Table of crystals that contain lead with their computed band gaps

What you see in the table are the band gaps of 10 crystals that contain lead, calculated with LAK using VASP 6.6.1. Before any of this, the structures had already been relaxed with PBE. We didn't compute the mean atomic mass. It is set by the formula of each crystal.

| crystal | mean atomic mass (u) | band gap (eV) |
|---|---|---|
| ZrTi2Pb3O9 (P4mm) | 63.50 | 2.378 |
| BaSn2PbO6 (Pmm2) | 67.79 | 1.575 |
| K2SnPbBr6 (P4/mmm) | 88.35 | 1.503 |
| CdPb3Se4 (R-3m) | 131.24 | 1.196 |
| Si3Pb3N8 (R-3m) | 58.42 | 0.292 |
| Si5Ge2Pb (R3m) | 61.61 | 0.000 |
| La2AgAu4Pb (R-3m) | 172.60 | 0.000 |
| TaSnPbC (Pmm2) | 129.72 | 0.000 |
| CaFe2PbO6 (P4/mmm) | 45.50 | 0.000 |
| CaTaFePbO6 (F-43m) | 58.01 | 0.000 |

In this table there is no clear connection between the band gap and the mean atomic mass.